# Computed minimum optical phonon frequency and formation energy for crystals of space group Cmmm

The table below lists the minimum optical phonon frequency and formation energy of 8 crystals of space group Cmmm, all of which were calculated with PBE in VASP.

```
crystal    min. optical phonon at Γ (cm⁻¹)  formation energy (eV/atom)
TiCO4                               -769.0                       -0.96
V2O5                                -562.2                       -2.14
PtIrO4                              -159.2                       -0.62
GeTeO4                               -88.4                       -1.10
TaGa                                  39.7                       -0.12
Zr2HfTiO8                             50.4                       -3.33
IrSnO4                               114.9                       -1.13
TaCr                                 204.5                        0.15
```

The formation energy of TaCr, 0.15 eV/atom, is the highest in the set, whereas that of Zr2HfTiO8, -3.33 eV/atom, is the lowest. Sorting the crystals by minimum optical phonon frequency does not bring their formation energy into any recognizable order. Negative numbers in the following table of phonon frequencies represent imaginary frequencies. Their presence means that the structure is not stable in the form considered here.